**Calculated effective hole mass, bulk modulus, effective electron mass and band gap of crystals that contain cadmium**

The effective hole mass, bulk modulus, effective electron mass and band gap were calculated for 10 crystals that contain cadmium. The method is PBE. The program is the unnamed code.

```
crystal               hole mass (mₑ)  bulk modulus (GPa)  electron mass (mₑ)  band gap (eV)
Li2CdSiS4 (I-4)                 1.45               40.03                 0.4           3.12
ZnCd4Se5 (Imm2)                 0.16               46.55                 0.1           0.55
Zn3Cd3TeSe3S2 (P31m)            0.25               49.71                 0.1           0.85
CdS (wurtzite)                  0.34               53.25                 0.1           1.11
ZnCd4S5 (Imm2)                  0.31               55.79                 0.1           1.14
Zn3CdSeS3 (Cm)                  0.36               61.04                 0.1           1.45
MgZnCd2S2O2 (Amm2)              0.45               68.97                 0.2           1.09
NbVZnCdO7 (P1)                  2.52               77.32                 1.8           2.86
Cr2CdS4 (spinel)                1.69               82.14                 0.2           0.50
HfCd2SnO6 (R3)                  2.50              160.11                 0.3           1.84
```

The bulk modulus is highest for HfCd2SnO6 (160.11 GPa) and lowest for Li2CdSiS4 (40.03 GPa). The effective hole mass and the bulk modulus tend to rise together. A larger effective hole mass mostly goes with a higher bulk modulus. The tendency does not hold for Li2CdSiS4 and ZnCd4S5. The effective hole mass of Li2CdSiS4 is larger (1.45 mₑ, against 0.31 mₑ for ZnCd4S5). Its bulk modulus is lower (40.03 GPa, against 55.79 GPa). The 3 crystals that contain oxygen have a mean bulk modulus of 102.13 GPa. The others have a mean of 55.50 GPa.

Band gaps from PBE are usually smaller than measured ones.